## Crystals of space group Cmm2 that contain oxygen: minimum direct gap and density

For 9 crystals of space group Cmm2 that contain oxygen, the following table gives the minimum direct gap and density as calculated with r2SCAN in VASP.

| crystal | minimum direct gap (eV) | density (g/cm³) |
|---|---|---|
| MgSn2O3 | 1.817 | 4.812 |
| ZnSn2O3 | 1.774 | 5.499 |
| Ba3ZrTi2O9 | 2.835 | 6.026 |
| TiGeSn2O8 | 2.599 | 6.111 |
| Mg2TaSb3O12 | 2.624 | 6.437 |
| ZrHf2SiO8 | 3.195 | 7.419 |
| HfGeSn2O8 | 2.568 | 7.420 |
| Hf2SiSnO8 | 3.660 | 7.882 |
| TiIr2WO8 | 0.880 | 9.374 |

Sorting by density leaves the minimum direct gap scattered without a clear pattern. Looking down the density column, the largest value belongs to TiIr2WO8 (9.374 g/cm³) and the smallest to MgSn2O3 (4.812 g/cm³). The mean density is 7.574 g/cm³ among the 3 crystals that contain hafnium, compared with 6.377 g/cm³ among the rest.